The table below gives Debye temperature, shear modulus, Poisson's ratio and volume per atom for 9 crystals of space group P4_2/mmc, all calculated with PET-OMat-S using UPET.

```
crystal	elastic Debye temperature (K)	shear modulus (GPa)	Poisson's ratio	volume per atom (Å³)
NiS	295.39	23.0	0.402	15.8
PdS	233.76	20.6	0.399	19.3
PdSe	161.55	12.4	0.420	22.6
PdO	322.29	39.9	0.383	12.9
MnAlCo2	535.04	95.3	0.286	11.5
MnNi2Sb	260.38	30.1	0.385	14.4
CuO	304.35	24.0	0.424	11.1
PtS	232.24	33.9	0.363	19.0
PtSe	192.23	26.5	0.382	22.2
```

The highest Poisson's ratio in the table belongs to CuO (0.424), the lowest to MnAlCo2 (0.286). I see a general tendency for a higher shear modulus to go with a lower Poisson's ratio. One exception is CuO: its shear modulus is higher than that of PdS (24.0 GPa against 20.6 GPa), yet its Poisson's ratio is higher (0.424 against 0.399). In the series NiS 0.402, PdS 0.399, PtS 0.363, only one element changes, moving down its group, and the Poisson's ratio goes down every time.